# Fermi velocities of crystals that contain silicon

For 12 crystals that contain silicon we compute the Fermi velocities with MS2, using GPAW, and collect the results in the table below. A relaxation with PBE precedes these calculations and fixes the crystal structures. The column of mean atomic masses follows from the formulas and owes nothing to the calculations.

```
crystal    structure  mean atomic mass (u)  mean Fermi velocity (×10⁵ m/s)
PtSi       rock salt                   112                           9.455
PtSi     zinc blende                   112                           9.610
ZrTaSi2         Pmm2                    82                           5.724
WMoSiC          Pmm2                    80                           3.832
NbWSiC        P4/mmm                    79                           5.461
TaNbSiC       P4/mmm                    78                           6.110
SiSn       NiAs type                    73                           9.858
SiSn       rock salt                    73                          12.655
SiSn           P-3m1                    73                           4.386
SiGe       NiAs type                    50                          11.523
ZnSiAsP          R3m                    50                           4.245
Fe3Si          Fm-3m                    49                           1.616
```

For the Fermi velocity, SiSn (rock salt) marks the upper end of the table at 12.655 ×10⁵ m/s, and Fe3Si marks the lower end at 1.616 ×10⁵ m/s. Knowing the mean atomic mass of a crystal in this table tells little about its Fermi velocity.

The calculations say nothing about whether all of these crystals can be made. Some of them are purely hypothetical.